# The density of states near the Fermi level and change in volume per atom of point defects in crystals that contain calcium from calculations

The table lists the density of states near the Fermi level and change in volume per atom of 10 point defects in crystals that contain calcium. We calculate all values with HSE06 in the unnamed code.

| crystal | crystal structure | defect | DOS within 0.4 eV of the Fermi level (states/eV per atom) | change in volume (%) |
|---|---|---|---|---|
| CaNiGe | P4/nmm | Ga-doped, cell of 24 atoms | 0.5 | 0.72 |
| CaRu4Sn6 | I-42m | Ga-doped, cell of 33 atoms | 0.5 | -0.52 |
| Ca3InO | Pm-3m | 4.17% Na | 0.4 | -0.18 |
| Ca2In8Ag | P4/mmm | Si-doped, cell of 44 atoms | 0.4 | -0.86 |
| CaAl2Ni3 | P6/mmm | Sr-doped, cell of 36 atoms | 0.3 | 0.92 |
| CaAu2Ge2 | I4/mmm | Sb-doped, cell of 25 atoms | 0.2 | 2.27 |
| CaNbPd6 | P4/mmm | Mg-doped, cell of 32 atoms | 0.2 | -1.41 |
| CaCu2O3 | Pmmn | 8.33% H | 0.2 | 0.44 |
| CaCuO2 | P4/mmm | Bi-doped, cell of 32 atoms | 0.1 | 1.80 |
| Ca2CuO3 | Immm | Li-doped, cell of 30 atoms | 0.1 | -0.76 |

Of all the crystals here, Sb-doped CaAu2Ge2 shows the largest change in volume per atom, at 2.27 %, while Mg-doped CaNbPd6 shows the smallest change in volume per atom, at -1.41 %. Sorting the crystals by density of states near the Fermi level does not bring the change in volume per atom into any clear order.